### Calculated work function and maximum atomic spin moment for films that contain manganese

The table lists work function and maximum atomic spin moment for 13 films that contain manganese, calculated with LDA in SIESTA.

```
crystal	crystal structure	film	work function (eV)	max. spin moment of an atom (μB)
Mn2Fe3Ni5(110)	–	9 Å, Mn at the surface	4.279	3.71
MnZnS2(110)	P4/mmm	4.9 Å	4.533	4.06
MnNi2Sb(110)	Heusler	4.2 Å	4.484	3.62
CaMn2AsP(11-20)	P3m1	3.7 Å	3.822	2.93
MnZn2Ni3(110)	–	12 Å, Mn at the surface	4.458	3.83
Mn3P2Te(100)	–	8 Å, Te at the surface	4.474	2.59
MnGa(110)	P4/mmm	11.3 Å	4.514	2.70
MnAu2(001)	I4/mmm	17.4 Å	4.872	3.78
MnCoNi2(110)	Pmmm	7.9 Å	5.186	3.15
MnFe(110)	CsCl type	5.9 Å	5.006	1.54
MnFe2Co3(010)	–	12 Å, Mn at the surface	4.852	3.02
MnPdGe(10-10)	P-62m	16.0 Å	4.671	3.35
MnPtSb(110)	half-Heusler	6.6 Å	4.669	3.92
```

In this table, the maximum atomic spin moment and the work function are not related in any clear way. No crystal here exceeds the work function of MnCoNi2(110), which is 5.186 eV, and none falls below that of CaMn2AsP(11-20), which is 3.822 eV.